Calculated values (r2SCAN, VASP 6.6.1) of the maximum atomic spin moments for 11 crystals of space group P4/nmm follow. The crystal structures were relaxed beforehand with PBE+U. The mean atomic mass column follows directly from each formula.

| crystal | mean atomic mass (u) | max. spin moment of an atom (μB) |
|---|---|---|
| Ca2MnO3F | 28.87 | 3.65 |
| LiYVO4 | 30.11 | 0.93 |
| CsRbNi2F8 | 40.65 | 2.14 |
| VAg2SiO5 | 41.64 | 1.04 |
| BaScCo2O5 | 42.24 | 2.78 |
| Sr2MnO3F | 42.45 | 3.66 |
| MnCd2GeO5 | 48.04 | 4.50 |
| Cd2FeGeO5 | 48.14 | 3.70 |
| Ba2MnO3F | 56.66 | 3.73 |
| YMnTlO4 | 58.89 | 2.79 |
| MnPb2O3F | 76.62 | 3.75 |

On the whole, sorting by mean atomic mass also sorts by maximum atomic spin moment, with some departures. Compare VAg2SiO5 with Ca2MnO3F: mean atomic mass 41.64 u against 28.87 u, maximum atomic spin moment 1.04 μB against 3.65 μB. The mean atomic mass of VAg2SiO5 is higher, yet its maximum atomic spin moment is smaller. VAg2SiO5 (mean atomic mass 41.64 u) and BaScCo2O5 (mean atomic mass 42.24 u) are close in mean atomic mass but differ clearly in maximum atomic spin moment, 1.04 μB against 2.78 μB. The 6 crystals that contain manganese have a mean maximum atomic spin moment of 3.68 μB, the others one of 2.12 μB. Maximum atomic spin moment grows steadily down the group: Ca2MnO3F 3.65 μB, Sr2MnO3F 3.66 μB, Ba2MnO3F 3.73 μB.